Results for the band gaps of crystals that contain lead

Using GPAW and HSE06@PBE, we determined the band gaps of 9 crystals that contain lead. The table summarizes these results. The crystal structures had been relaxed with rVV10 before these calculations. Unlike the other columns, the mean atomic mass was derived from the formula rather than calculated.

```
crystal           mean atomic mass (u)  band gap (eV)
Pb4Te2SeS (Pm)                  149.38           0.81
SnPbTeSe (R3m)                  133.12           0.54
CdPbTeSe (R3m)                  131.55           1.34
Pb2SeS (Pmn2_1)                 131.36           0.84
MgPbTeSe (R3m)                  109.52           1.92
Pb4NClF4 (Cm)                    95.42           2.72
Ge2SnPbSe3S (Cm)                 92.52           1.25
SnPbO2 (Cm)                      89.48           2.08
LaNbPb2O6 (Pmm2)                 74.22           2.92
```

A higher mean atomic mass was, as a rule, accompanied by a smaller band gap. The comparison of MgPbTeSe with Ge2SnPbSe3S ran counter to this: a mean atomic mass of 109.52 u against 92.52 u came with a band gap of 1.92 eV against 1.25 eV, so the band gap of MgPbTeSe was larger. Averaged over the 6 crystals that contain selenium, the band gap was 1.12 eV. The remaining crystals averaged 2.57 eV. The extremes of the band gap were 2.92 eV for LaNbPb2O6 and 0.54 eV for SnPbTeSe. These results did not indicate whether all listed crystals are accessible in practice, and some of them have been described only on paper.